Transverse speed of sound, mean nearest-neighbour distance and shear modulus of crystals that contain tantalum, computed values

The table below lists the transverse speed of sound, mean nearest-neighbour distance and shear modulus of 10 crystals that contain tantalum, all calculated with r2SCAN in GPAW.

\begin{tabular}{lrrr}
\hline
crystal & transverse speed of sound (km/s) & mean nearest-neighbour distance (Å) & shear modulus (GPa) \\
\hline
TaS (I4\_1md) & 3.0 & 2.502 & 101.6 \\
TaP (WC type) & 3.4 & 2.536 & 130.9 \\
TaFe3 (Fm-3m) & 2.5 & 2.570 & 67.7 \\
TaSe4 (P4/mcc) & 2.3 & 2.573 & 39.6 \\
TaGe (rock salt) & 2.5 & 2.616 & 73.0 \\
TaAs (NiAs type) & 2.9 & 2.622 & 104.1 \\
Ta3Fe (Fm-3m) & 2.1 & 2.748 & 68.6 \\
TaW (Imma) & 2.2 & 2.760 & 89.5 \\
TaNb (CsCl type) & 2.0 & 2.863 & 49.9 \\
TaNbTe8 (P422) & 1.8 & 2.889 & 24.2 \\
\hline
\end{tabular}

In general, a higher transverse speed of sound goes along with a higher shear modulus in this set. The tendency does not hold for every pair. TaFe3 has the higher transverse speed of sound (2.5 km/s against 2.2 km/s for TaW), yet its shear modulus of 67.7 GPa is lower than that of TaW, at 89.5 GPa. A further exception concerns TaSe4 and Ta3Fe: TaSe4 has the higher transverse speed of sound of the two, 2.3 km/s against 2.1 km/s, yet its shear modulus is lower than that of Ta3Fe, with 39.6 GPa compared with 68.6 GPa.